# Calculated band gap, effective hole mass and effective electron mass of crystals that contain tin

For this exercise we take 7 crystals that contain tin and tabulate their band gap, effective hole mass and effective electron mass, values that were calculated with SCAN using VASP 6.6.1. Before these calculations, the structures were relaxed with PBE, a different method. The mean atomic mass is simply obtained from the formula of each crystal, not from the calculations.

| crystal | structure | band gap (eV) | hole mass (mₑ) | electron mass (mₑ) | mean atomic mass (u) |
|---|---|---|---|---|---|
| Mg6ZnSnSe8 | C2/m | 0.6 | 0.576 | 0.3 | 60 |
| SiGeSn2O8 | Cmmm | 1.6 | 1.446 | 0.2 | 39 |
| Cs2SnPbBr3Cl3 | Pm | 1.7 | 0.217 | 0.2 | 94 |
| ZrTiSn2O6 | P4mm | 1.9 | 0.545 | 0.3 | 47 |
| Mg2SiSnN4 | I-4 | 2.4 | 1.091 | 0.3 | 31 |
| SnC2O6 | C222 | 2.6 | 2.464 | 0.6 | 27 |
| Si2GeSnO8 | Cmmm | 2.8 | 1.387 | 0.3 | 31 |

Broadly speaking, the crystals with a larger effective hole mass are those with a lower mean atomic mass, though the link is a tendency rather than a rule. SiGeSn2O8 and Mg2SiSnN4 go against this tendency. SiGeSn2O8 has the larger effective hole mass (1.446 mₑ against 1.091 mₑ), yet its mean atomic mass is higher: 39 u against 31 u. Averaging the effective hole mass over the 4 crystals that contain oxygen gives 1.460 mₑ, compared with 0.628 mₑ for the rest. The effective hole mass is largest for SnC2O6, at 2.464 mₑ, and smallest for Cs2SnPbBr3Cl3, at 0.217 mₑ.